This page lists the defect formation energy, outward shift of the neighbours and gap between filled and empty levels of 16 point defects in crystals that contain magnesium. I calculated all values with r2SCAN in VASP 6.6.1.

```
crystal     crystal structure                                                defect  defect formation energy (eV)  mean outward shift of neighbours (Å)  gap between filled and empty levels (eV)
MgZnO2                 Pmc2_1                          Mg vacancy, cell of 31 atoms                           9.0                                  0.25                                      0.02
Mg3Al2O6                  R3m            Mg vacancy (site 2 of 3), cell of 43 atoms                           8.8                                  0.21                                      0.43
MgMnO3                    R-3                          Mg vacancy, cell of 39 atoms                           8.7                                  0.09                                      0.15
Mg4ZnO5                  C2/m   O vacancy (next to 4 Mg and 2 Zn), cell of 29 atoms                           6.1                                 -0.05                                      3.41
Mg3Zn5S8                   Pm            Mg vacancy (site 3 of 3), cell of 31 atoms                           6.0                                  0.06                                      0.14
MgCdS2                   R-3m                          Mg vacancy, cell of 27 atoms                           5.5                                  0.14                                      0.00
MgSiN2                 Pna2_1                   Si-on-Mg antisite, cell of 32 atoms                           4.8                                  0.09                                      2.56
Mg3Te2Se                I-4m2  Mg vacancy (next to 2 Se and 2 Te), cell of 29 atoms                           4.6                                 -0.30                                      1.13
Mg2FeH6                 Fm-3m                          Mg vacancy, cell of 35 atoms                           4.5                                  0.07                                      0.00
MgZnSe2                  P3m1            Se vacancy (site 4 of 6), cell of 35 atoms                           4.4                                 -0.29                                      1.73
Mg4CdS5                   R3m             S vacancy (site 4 of 5), cell of 29 atoms                           4.0                                 -0.26                                      2.75
Mg2Al3GaO8                 Cm     Ga-on-Al antisite (site 2 of 3), cell of 28 atoms                           3.5                                  0.06                                      4.05
MgCd2S3                  P3m1            S vacancy (next to 4 Cd), cell of 23 atoms                           3.1                                 -0.36                                      1.63
Mg3Sb2                  P-3m1            Mg vacancy (6-fold site), cell of 44 atoms                           1.3                                  0.02                                      0.00
Mg4TeSe2S                  Cm                    S-on-Te antisite, cell of 32 atoms                          -1.2                                 -0.26                                      2.81
MgCdSeS                  P3m1                   Mg-on-Cd antisite, cell of 36 atoms                          -1.6                                 -0.08                                      2.09
```

- Where the defect formation energy is higher, the outward shift of the neighbours is usually larger too.
- One exception is the Mg vacancy in Mg3Te2Se: its defect formation energy is higher than that of the Mg vacancy in Mg3Sb2 (4.6 eV against 1.3 eV), yet its outward shift of the neighbours is smaller (-0.30 Å against 0.02 Å).
- Of the entries, 5 contain oxygen. Their mean defect formation energy is 7.2 eV, while the other crystals come to 3.2 eV.
- Defect formation energy ranges from -1.6 eV for the Mg-on-Cd antisite in MgCdSeS up to 9.0 eV for the Mg vacancy in MgZnO2.

The defect energies assume neutral defects and atoms taken from or given to the pure elements.